## Computed c-axis thermal expansion coefficient at 300 K and c-axis product of resistivity and mean free path, crystals that contain silicon

I ran PBEsol calculations in VASP for 11 crystals that contain silicon and collected their c-axis thermal expansion coefficient at 300 K and c-axis product of resistivity and mean free path in the table below.

| crystal | structure | c-axis thermal expansion coefficient at 300 K (×10⁻⁶/K) | c-axis product of resistivity and mean free path (×10⁻¹⁶ Ω m²) |
|---|---|---|---|
| SrAl2Si2 | P-3m1 | 14.7 | 100.0 |
| NbWSi4 | P4/mmm | 7.0 | 54.9 |
| WMoSi4 | P4/mmm | 7.2 | 41.3 |
| Co2RuSi3 | P4/mmm | -0.5 | 37.1 |
| SrSi2 | I4_1/amd | 11.7 | 35.1 |
| WSiGe | I4mm | 9.4 | 34.8 |
| VWSi4 | P4/mmm | 7.4 | 30.8 |
| TaSi2 | I4/mmm | 7.5 | 15.4 |
| WSi | WC type | 11.3 | 13.9 |
| VSi2 | I4/mmm | 8.6 | 13.3 |
| Hf2Si | I4/mcm | 9.7 | 11.0 |

Set side by side, the c-axis thermal expansion coefficients at 300 K and c-axis products of resistivity and mean free path of these crystals show no clear pattern.